The following table gives calculated values of mean nearest-neighbour distance and surface energy for 13 films that contain oxygen. All calculations used PET-OMAD-S and were run in UPET 0.3.1.

```
crystal        crystal structure    film  mean nearest-neighbour distance (Å)  surface energy (J/m²)
SrTiO3(100)               I4/mcm  11.0 Å                               1.9836                    1.0
TaVO5(010)                P2_1/m   7.4 Å                               1.7697                    0.6
SiO2(100)               P4_12_12   7.6 Å                               1.6234                    0.5
Al2O3(0001)                 R-3c   8.7 Å                               1.7975                    1.8
TiWO4(100)                 I-4m2   7.8 Å                               1.8854                    1.1
TaInO4(001)                 P2/c  10.3 Å                               1.9403                    1.4
Li2SiO3(110)              Cmc2_1   4.6 Å                               1.6749                    1.6
Ta2O5(010)                  Cmmm   6.6 Å                               1.9253                    0.8
LiO(11-20)              P6_3/mmc   6.3 Å                               1.7179                    0.9
ZrHfO4(100)                I-4m2   6.0 Å                               1.9776                    1.1
MgTiO3(11-20)                R-3   7.6 Å                               1.8786                    1.4
CdO(110)             zinc blende   7.2 Å                               2.1222                    0.8
ScVNO(11-20)                 R3m   6.0 Å                               1.9655                    2.1
```

The mean nearest-neighbour distance ranges from 1.6234 Å for SiO2(100) to 2.1222 Å for CdO(110). No clear trend connects the surface energy with the mean nearest-neighbour distance for these crystals.